In a series of VASP 6.6.1 calculations with PBEsol, the effective electron mass and static permittivity were determined for 10 crystals that contain oxygen, and the table summarizes the outcome.

| crystal | structure | electron mass (mₑ) | static relative permittivity |
|---|---|---|---|
| KAuO2 | Cmcm | 1.203 | 6.3 |
| Al2O3 | C2/m | 0.374 | 8.8 |
| YAlO3 | R3m | 0.406 | 12.5 |
| Al6TeO12 | R-3 | 0.535 | 12.7 |
| Al3GaO6 | Pm | 0.434 | 13.1 |
| SrCaO2 | P-6m2 | 0.738 | 14.4 |
| ScGa2InO6 | P-3m1 | 0.296 | 17.9 |
| Zr2HfGeO8 | P2/m | 0.629 | 27.7 |
| HfTi3O8 | C222 | 0.655 | 69.7 |
| MgTiO3 | R3m | 0.433 | 163.3 |

In the present set, the effective electron mass varies without any clear dependence on the static permittivity. The static permittivity spans a range from 6.3 for KAuO2 up to 163.3 for MgTiO3.